For 9 crystals of space group Fm-3m that contain oxygen, the table reports elastic constant C44 and lattice parameter a as obtained from calculations with HSE06. These calculations were carried out in the unnamed code.

| crystal | C44 (GPa) | a (Å) |
|---|---|---|
| Ca2AlRuO6 | 111.2 | 7.56 |
| KBaV2O6 | 149.0 | 7.67 |
| Ba2AlRuO6 | 137.1 | 7.87 |
| Sr2ZrPdO6 | 78.7 | 8.01 |
| Ba2TaGaO6 | 121.5 | 8.05 |
| KBaTa2O6 | 99.1 | 8.07 |
| Ba2TiTaO6 | 106.0 | 8.07 |
| Ba2ZrPdO6 | 92.6 | 8.15 |
| Mg2Sc6O | 63.6 | 9.10 |

At 149.0 GPa, the elastic constant C44 of KBaV2O6 is the highest in the set. At 63.6 GPa, that of Mg2Sc6O is the lowest. Where the lattice parameter a is larger, the elastic constant C44 is usually lower. A counterexample is found in Ba2TiTaO6 and Sr2ZrPdO6. With 8.07 Å against 8.01 Å, Ba2TiTaO6 has the larger lattice parameter a. With 106.0 GPa against 78.7 GPa, its elastic constant C44 is still higher than that of Sr2ZrPdO6.